**Change in volume per atom and distance to the site's neighbours of phosphorus-doped crystals**

The table lists the change in volume per atom and distance to the site's neighbours of 15 phosphorus-doped crystals. All values were calculated with SevenNet-l3i5+D3(BJ) in SevenNet.

| crystal | crystal structure | defect | change in volume (%) | mean distance to neighbours (Å) |
|---|---|---|---|---|
| Sb4Se3SI4 | Pm | P-doped, cell of 24 atoms | −1.39 | 2.606 |
| SnSeS | P3m1 | P-doped, cell of 27 atoms | −0.74 | 2.584 |
| CsPt2Se3 | R-3m | P-doped, cell of 24 atoms | −0.34 | 2.292 |
| ZnGa2S4 | P-42m | P-doped, cell of 28 atoms | −0.28 | 2.308 |
| Hf2Se3S | P-3m1 | P-doped, cell of 36 atoms | −0.26 | 2.546 |
| ZrHf2S6 | P-3m1 | P-doped, cell of 36 atoms | −0.21 | 2.542 |
| HfS2 | CdI2 type | P-doped, −1% biaxial strain in the (0001) plane, cell of 27 atoms | −0.15 | 2.529 |
| Al2Ga2Se3S | P3m1 | P-doped, cell of 48 atoms | 0.06 | 2.301 |
| Mo2Se3S | P3m1 | P-doped, cell of 36 atoms | 0.14 | 2.429 |
| In4TeSe2S | P3m1 | P-doped, cell of 32 atoms | 0.16 | 2.550 |
| In2SeS | P6_3mc | P-doped, cell of 32 atoms | 0.55 | 2.528 |
| Y2CS | R-3m | P-doped, cell of 28 atoms | 2.41 | 2.696 |
| Si2SnC3 | Imm2 | P-doped, cell of 30 atoms | 3.42 | 2.197 |
| Ca3PbO | Pm-3m | P-doped, cell of 35 atoms | 3.43 | 2.644 |
| LaVO4 | P2_1/c | P-doped, cell of 24 atoms | 5.52 | 1.740 |

- Of all entries, the change in volume per atom of P-doped LaVO4 is largest (5.52 %). That of P-doped Sb4Se3SI4 is smallest (−1.39 %).
- No clear tendency links the change in volume per atom to the distance to the site's neighbours in these data.
- Of these crystals, 11 contain sulfur. Their mean change in volume per atom is 0.03 %. For the others, it is 3.01 %.
- A close pair in change in volume per atom is formed by P-doped Si2SnC3 and P-doped Ca3PbO, with 3.42 % and 3.43 %. In distance to the site's neighbours they are clearly apart: 2.197 Å and 2.644 Å.